## Computed values for films with (11-20) faces: surface energy and mean nearest-neighbour distance

Using MACE-MPA-0 as implemented in MACE 0.3.16, the surface energy and mean nearest-neighbour distance were computed for 7 films with (11-20) faces. The table summarizes these values.

<table>
<tr><th>crystal</th><th>crystal structure</th><th>film</th><th>surface energy (J/m²)</th><th>mean nearest-neighbour distance (Å)</th></tr>
<tr><td>GaInP2(11-20)</td><td>R3m</td><td>7.9 Å</td><td>0.550</td><td>2.326</td></tr>
<tr><td>WMoN2(11-20)</td><td>P3m1</td><td>4.4 Å</td><td>1.422</td><td>1.984</td></tr>
<tr><td>Pb2TeSe(11-20)</td><td>R-3m</td><td>9.0 Å</td><td>0.207</td><td>2.942</td></tr>
<tr><td>Sc2O3(11-20)</td><td>R-3</td><td>5.4 Å</td><td>1.175</td><td>2.025</td></tr>
<tr><td>InNiCu(11-20)</td><td>P3m1</td><td>4.2 Å</td><td>0.875</td><td>2.573</td></tr>
<tr><td>MoC(11-20)</td><td>WC type</td><td>8.7 Å</td><td>3.197</td><td>2.130</td></tr>
<tr><td>Al2SbP(11-20)</td><td>R3m</td><td>8.3 Å</td><td>0.511</td><td>2.422</td></tr>
</table>

In this set, Pb2TeSe(11-20) stands at the top in mean nearest-neighbour distance, with 2.942 Å, and WMoN2(11-20) at the bottom, with 1.984 Å. Crystals with a higher surface energy tend to have a smaller mean nearest-neighbour distance, although the relation is not strict. Not every pair follows this rule. With 0.875 J/m² against 0.550 J/m², InNiCu(11-20) has a higher surface energy than GaInP2(11-20), but its mean nearest-neighbour distance is larger: 2.573 Å compared with 2.326 Å.